# Crystals of space group P6_3/mmc: formation energy, density and mean nearest-neighbour distance

The table below lists the formation energy, density and mean nearest-neighbour distance of 13 crystals of space group P6_3/mmc, as calculated with rev-vdW-DF2 in VASP.

| crystal | formation energy (eV/atom) | density (g/cm³) | mean nearest-neighbour distance (Å) |
|---|---|---|---|
| MnTe2 | -0.100 | 6.85 | 2.676 |
| MoN | -0.601 | 9.12 | 2.160 |
| GeSe2 | 0.032 | 5.80 | 2.709 |
| CdSe | -0.464 | 5.73 | 2.668 |
| TiS2 | -1.320 | 3.28 | 2.438 |
| InCu2 | 0.085 | 8.81 | 2.599 |
| BSb | 0.880 | 4.78 | 2.157 |
| Ti2SbP2 | -0.438 | 4.73 | 2.496 |
| BAs | 0.418 | 3.89 | 1.956 |
| TiSe2 | -1.024 | 5.19 | 2.576 |
| TlI | -0.760 | 5.19 | 3.426 |
| V2InN | -0.697 | 7.34 | 2.230 |
| Zr2GaC | -0.811 | 6.49 | 2.466 |

Of the crystals in the table, TlI has the largest mean nearest-neighbour distance, at 3.426 Å, and BAs the smallest, at 1.956 Å. No clear tendency links the mean nearest-neighbour distance with the density in this set of crystals. The mean nearest-neighbour distance hardly distinguishes TiS2 (2.438 Å) from Zr2GaC (2.466 Å). The density, however, does: 3.28 g/cm³ for TiS2, 6.49 g/cm³ for Zr2GaC.